Using GPAW with r2SCAN, we calculated the electron affinity and ionisation energy of 8 films with (001) faces. Here are the numbers. Before these calculations, all structures were relaxed with PBE.

```
crystal      crystal structure                     film  electron affinity (eV)  ionisation energy (eV)
MgS(001)                     –  10 Å, Mg at the surface                   2.267                    5.86
KF(001)              rock salt                   10.8 Å                   0.402                    6.35
HfCdO3(001)               C2/m                    7.1 Å                   3.238                    6.44
NaBr(001)            rock salt                   15.1 Å                   1.769                    6.73
Si(001)                diamond         17.8 Å, H-capped                   3.882                    5.01
PdSe2(001)                Pa-3                    6.3 Å                   5.225                    5.31
CdSe2(001)                Pa-3                   13.5 Å                   4.241                    5.24
CaMgS2(001)                  –  10 Å, Ca at the surface                   1.690                    4.79
```

For this set of crystals, knowing the electron affinity tells us little about the ionisation energy. Of all the crystals listed, NaBr(001) has the highest ionisation energy at 6.73 eV, while CaMgS2(001) has the lowest at 4.79 eV.